The maximum zone-centre phonon frequency without LO shift, minimum direct gap and mean nearest-neighbour distance of 12 crystals that contain selenium follow, all computed in the unnamed plane-wave code with r2SCAN+rVV10.

```
crystal      structure  max. phonon at Γ, no LO shift (cm⁻¹)  minimum direct gap (eV)  mean nearest-neighbour distance (Å)
Sc3SbTe3Se3         Pm                                268.89                     1.23                                2.745
Pb2TeSe            R3m                                163.17                     1.37                                2.928
Ge2SeS          Pmn2_1                                316.32                     1.26                                2.479
Ga3InTeSe3        P3m1                                297.15                     0.85                                2.527
Zn2TeSe           P3m1                                214.27                     1.00                                2.494
GeSb2Se4           R3m                                217.57                     0.28                                2.766
Sc2GeSe4           R3m                                299.07                     0.91                                2.623
MoSe2            P-6m2                                355.21                     1.51                                2.527
CaSe2           I4/mmm                                265.63                     0.81                                2.634
TiSnSe2S2         P3m1                                346.91                     0.49                                2.546
Cu4SeO           P-43m                                607.25                     1.39                                1.895
Zr3HfSe8         P-3m1                                259.88                     0.77                                2.679
```

The mean nearest-neighbour distance is largest for Pb2TeSe, at 2.928 Å, and smallest for Cu4SeO, at 1.895 Å. As a rule, where the mean nearest-neighbour distance is larger, the maximum zone-centre phonon frequency without LO shift is lower. Not every pair follows the rule. The mean nearest-neighbour distance of Sc3SbTe3Se3 is larger than that of Zn2TeSe, 2.745 Å against 2.494 Å, yet its maximum zone-centre phonon frequency without LO shift, 268.89 cm⁻¹, is higher than that of Zn2TeSe, 214.27 cm⁻¹.